Computed defect formation energy, maximum shift of a host atom, outward shift of the neighbours and maximum gap near the Fermi level of aluminium vacancies

Each row is one of 14 aluminium vacancies. The columns hold the defect formation energy, maximum shift of a host atom, outward shift of the neighbours and maximum gap near the Fermi level. We calculated them in the unnamed code with PBE.

| crystal | crystal structure | defect | defect formation energy (eV) | max. shift of a host atom (Å) | mean outward shift of neighbours (Å) | max. gap near the Fermi level (eV) |
|---|---|---|---|---|---|---|
| AlCuSiSe4 | I-4 | Al vacancy, cell of 34 atoms | 3.6 | 0.57 | -0.397 | 1.20 |
| Al2S3 | Cc | Al vacancy (site 2 of 2), cell of 29 atoms | 2.3 | 1.03 | -0.274 | 2.44 |
| AlGa5As6 | R3 | Al vacancy, cell of 47 atoms | 3.4 | 0.28 | -0.242 | 0.28 |
| Al2Ga3As5 | R3m | Al vacancy (site 2 of 2), cell of 39 atoms | 3.6 | 0.27 | -0.160 | 0.33 |
| GaAlP2 | R3m | Al vacancy, cell of 27 atoms | 2.9 | 0.57 | 0.019 | 0.53 |
| AlN | P6_3/mmc | Al vacancy, cell of 47 atoms | 7.9 | 0.19 | 0.130 | 3.40 |
| TaNbAl2O8 | Pnc2 | Al vacancy (site 2 of 2), cell of 47 atoms | 11.5 | 0.25 | 0.178 | 2.98 |
| ScAl3O6 | R3 | Al vacancy (site 2 of 3), cell of 39 atoms | 11.3 | 0.23 | 0.188 | 4.88 |
| YSc2Al3N6 | Cm | Al vacancy (6-fold site), cell of 23 atoms | 5.2 | 0.68 | 0.191 | 0.88 |
| La2AlFeO6 | R-3 | Al vacancy, cell of 39 atoms | 6.0 | 0.25 | 0.210 | 0.41 |
| Sc2Al2InN5 | Cm | Al vacancy (6-fold site), cell of 29 atoms | 6.9 | 0.57 | 0.222 | 1.95 |
| MnAl2O4 | spinel | Al vacancy, cell of 27 atoms | 6.6 | 0.35 | 0.248 | 1.55 |
| AlInO3 | R3m | Al vacancy, cell of 34 atoms | 10.7 | 0.39 | 0.295 | 1.92 |
| Zn2Al3InO8 | Cm | Al vacancy (site 2 of 3), cell of 27 atoms | 10.8 | 0.90 | 0.309 | 2.23 |

Crystals with a larger outward shift of the neighbours tend to have a higher defect formation energy as well. Take the Al vacancy in MnAl2O4 and the Al vacancy in TaNbAl2O8. The outward shift of the neighbours of the Al vacancy in MnAl2O4 is larger, 0.248 Å against 0.178 Å. But its defect formation energy is lower, 6.6 eV against 11.5 eV. The 6 crystals that contain oxygen have a mean defect formation energy of 9.5 eV. For the others the mean is 4.5 eV.

We treat the defects as neutral. Atoms added or removed are exchanged with the pure elements, and the energies are given on that basis.